For 13 crystals of space group P3m1 that contain oxygen, the mean nearest-neighbour distance and density were calculated with PET-OMAD-S in UPET 0.3.1 and are given below. Unlike the other columns, the mean atomic mass does not come from the calculations but from the formula.

```
crystal    mean nearest-neighbour distance (Å)  mean atomic mass (u)  density (g/cm³)
MgCd2O3                                   2.08                  49.5            5.596
ZnCdO2                                    2.04                  52.4            6.285
W2CO                                      2.04                  98.9           13.886
NbWCO                                     2.01                  76.2           10.089
ZnHgO2                                    2.01                  74.5            8.759
Zn2CdO3                                   1.99                  48.5            6.155
MgZn2CdO4                                 1.99                  41.4            5.365
MgZn5O6                                   1.97                  37.3            5.232
YAlO3                                     1.96                  32.8            4.591
RbNaCO3                                   1.75                  28.1            2.954
Si2GePbO8                                 1.68                  38.7            3.066
ZrSi2GeO8                                 1.68                  29.0            2.317
TiSi2GeO8                                 1.67                  25.4            2.149
```

Crystals with a higher mean atomic mass tend to have a higher density as well. MgCd2O3 and Zn2CdO3 do not follow this: MgCd2O3 has the higher mean atomic mass (49.5 u against 48.5 u), but its density is lower (5.596 g/cm³ against 6.155 g/cm³). MgCd2O3 is less dense than Zn2CdO3 although its atoms are heavier, since each atom occupies more volume, 14.696 Å³ against 13.093 Å³. The density ranges from 2.149 g/cm³ for TiSi2GeO8 to 13.886 g/cm³ for W2CO.